Crystals of space group I-4, with band gaps

Listed: band gaps of 16 crystals of space group I-4, computed with PBE in Quantum ESPRESSO. The geometries used here come from an earlier relaxation with PBEsol. No calculation was needed for the mean atomic mass, which follows directly from the formula. Calculated band gaps at the PBE level are usually lower than measured ones.

```
crystal     mean atomic mass (u)  band gap (eV)
ZrSnSe4                    87.64            0.9
Hf2SiGeO8                  48.81            4.7
BPO4                       17.63            7.4
AlPO4                      20.33            5.8
TlGe2SbN4                  65.93            0.0
GaPO4                      27.45            4.9
GaNO4                      24.62            4.4
TlGe2BiN4                  76.83            0.0
AlGaCu2Te4                 91.77            0.7
Cu2ZnSnS4                  54.93            0.2
GaInCu2S4                  54.98            0.4
Zr2HfSiO8                  43.08            4.2
MgCdSn2P4                  62.25            0.9
CdCu2SiSe4                 72.93            0.5
Zr2SiGeO8                  34.26            4.2
HfSnSe4                   102.18            0.9
```

Going down a group in the series BPO4 7.4 eV, AlPO4 5.8 eV, GaPO4 4.9 eV, the band gap goes down at every step. A higher mean atomic mass mostly goes with a smaller band gap here. Compare ZrSnSe4 (mean atomic mass 87.64 u, band gap 0.9 eV) with Cu2ZnSnS4 (mean atomic mass 54.93 u, band gap 0.2 eV). ZrSnSe4 has the higher mean atomic mass, yet the larger band gap. The 7 crystals that contain oxygen have a mean band gap of 5.1 eV, the others a mean of 0.5 eV.